# Calculated change in volume per atom and distance to the site's neighbours of point defects in crystals that contain oxygen

Using the unnamed code, r2SCAN+D3(BJ)-ATM calculations were carried out for 13 point defects in crystals that contain oxygen. The table holds their calculated change in volume per atom and distance to the site's neighbours.

\begin{tabular}{lrrrr}
\hline
crystal & crystal structure & defect & change in volume (\%) & mean distance to neighbours (Å) \\
\hline
SiO2 & P4\_2/mnm & As-doped, cell of 24 atoms & 4.6 & 1.920 \\
ZnAl2O4 & spinel & Cu-doped, cell of 56 atoms & 0.0 & 1.947 \\
Ga2O3 & C2/m & Ta-doped, cell of 40 atoms & 1.7 & 1.954 \\
Al4Bi2O9 & Pbam & Ti-doped, cell of 30 atoms & -1.1 & 1.976 \\
Cu4O3 & I4\_1/amd & P-doped, cell of 28 atoms & 4.8 & 2.104 \\
TiO2 & P4\_2/mnm & H-doped, cell of 24 atoms & 0.7 & 2.107 \\
NbAlO4 & C2/m & Cd-doped, cell of 36 atoms & 4.0 & 2.156 \\
SnO & P4/nmm & 5\% H, −0.75\% biaxial strain in the (001) plane & -2.1 & 2.293 \\
La2O3 & P-3m1 & H-doped, cell of 45 atoms & -0.1 & 2.439 \\
SnO2 & rutile & 12.5\% Se & 13.3 & 2.479 \\
Mg3Nb6O11 & P-3m1 & As-doped, cell of 40 atoms & 3.4 & 2.492 \\
Ta2O5 & Pmmn & 10\% As & 9.4 & 2.530 \\
La3SbO3 & C2/m & 25\% Ge & -0.4 & 3.781 \\
\hline
\end{tabular}

The distance to the site's neighbours was largest for La3SbO3 with 25% Ge, with 3.781 Å, and smallest for As-doped SiO2, with 1.920 Å. No clear relation between the distance to the site's neighbours and the change in volume per atom appeared in this table.